Listed: mean nearest-neighbour distance and density of 9 crystals that contain niobium, computed with PBEsol in the unnamed plane-wave code. No calculation was needed for the mean atomic mass, which follows directly from the formula.

```
crystal,structure,mean nearest-neighbour distance (Å),density (g/cm³),mean atomic mass (u)
Nb2O5,P2/m,1.929,4.6,38.0
NaNb2O5,Cmmm,2.073,4.9,36.1
Nb2ZnCdO7,Imma,2.015,5.9,43.2
Nb8As3P5,Cm,2.534,7.2,70.2
Nb4V2C3N3,P3m1,2.134,7.6,46.0
Nb3Al2Mo3,R32,2.585,8.1,77.6
Hf2NbGaO8,I-4,1.919,8.4,54.0
TiNbCo8Mo2,P3m1,2.434,9.4,67.0
Ta4Nb,I4/m,2.821,15.4,163.3
```

- A tendency is seen: as the mean atomic mass rises, the mean nearest-neighbour distance mostly rises with it.
- The trend is not followed by Hf2NbGaO8 and NaNb2O5. The mean atomic mass of Hf2NbGaO8 is higher (54.0 u, against 36.1 u for NaNb2O5), while the mean nearest-neighbour distance of Hf2NbGaO8, at 1.919 Å, is smaller than the 2.073 Å of NaNb2O5.
- Of all entries, Ta4Nb has the largest mean nearest-neighbour distance (2.821 Å) and Hf2NbGaO8 the smallest (1.919 Å).